Values of minimum direct gaps for crystals of space group P3m1

The table lists the minimum direct gaps of 12 crystals of space group P3m1, calculated with PBEsol in VASP. All calculations use structures previously relaxed with PBE. The mean atomic mass is not a calculated result. It follows from the chemical formula.

| crystal | mean atomic mass (u) | minimum direct gap (eV) |
|---|---|---|
| MgZn2Te3 | 90 | 1.2 |
| AlGa2As3 | 65 | 0.4 |
| Cd3SeS2 | 80 | 0.5 |
| Al2AsP | 40 | 1.8 |
| NaLiAl2S4 | 27 | 0.2 |
| Si2SnC3 | 35 | 2.4 |
| LaYO3 | 55 | 4.3 |
| MgCdS2 | 50 | 1.8 |
| MgZn4CdO6 | 41 | 0.3 |
| MgZn2O3 | 34 | 1.1 |
| InAlN2 | 42 | 0.8 |
| CdPbS2 | 96 | 1.8 |

No trend linking minimum direct gap to mean atomic mass is evident in the data. Extremes of minimum direct gap: maximum 4.3 eV (LaYO3), minimum 0.2 eV (NaLiAl2S4).